### Table of degree of spin polarisation near the Fermi level, net spin moment per atom and density of states near the Fermi level for crystals of space group P-6m2

Here are 9 crystals of space group P-6m2 with their degree of spin polarisation near the Fermi level, net spin moment per atom and density of states near the Fermi level. The values come from PBE calculations run in VASP 6.6.1. These runs start from structures that PBEsol had already relaxed.

<table>
<tr><th>crystal</th><th>degree of spin polarisation (%)</th><th>net moment per atom (μB)</th><th>DOS within 0.2 eV of the Fermi level (states/eV per atom)</th></tr>
<tr><td>Y2MnCoO6</td><td>70</td><td>0.56</td><td>0.42</td></tr>
<tr><td>VTl2CS</td><td>69</td><td>0.18</td><td>0.55</td></tr>
<tr><td>Y2CrCoO6</td><td>5</td><td>0.46</td><td>0.62</td></tr>
<tr><td>Y2CoNiO6</td><td>68</td><td>0.22</td><td>0.72</td></tr>
<tr><td>ScCrInC</td><td>37</td><td>0.34</td><td>0.77</td></tr>
<tr><td>ZnCo3NiCu3</td><td>54</td><td>0.62</td><td>0.81</td></tr>
<tr><td>Co3NiCu3Ag</td><td>63</td><td>0.66</td><td>0.84</td></tr>
<tr><td>Co3NiCu3Hg</td><td>58</td><td>0.61</td><td>0.88</td></tr>
<tr><td>In3Co4Au</td><td>65</td><td>0.85</td><td>1.09</td></tr>
</table>

Of all the crystals here, Y2MnCoO6 has the lowest density of states near the Fermi level, 0.42 states/eV per atom, and In3Co4Au the highest, 1.09 states/eV per atom. As a rule, though with exceptions, the net spin moment per atom is larger where the density of states near the Fermi level is higher. Y2CoNiO6 and Y2MnCoO6 go against this. Y2CoNiO6 has the higher density of states near the Fermi level of the two (0.72 states/eV per atom against 0.42 states/eV per atom), yet its net spin moment per atom is smaller: 0.22 μB against 0.56 μB. The 3 crystals that contain oxygen have a mean density of states near the Fermi level of 0.59 states/eV per atom, the others one of 0.82 states/eV per atom.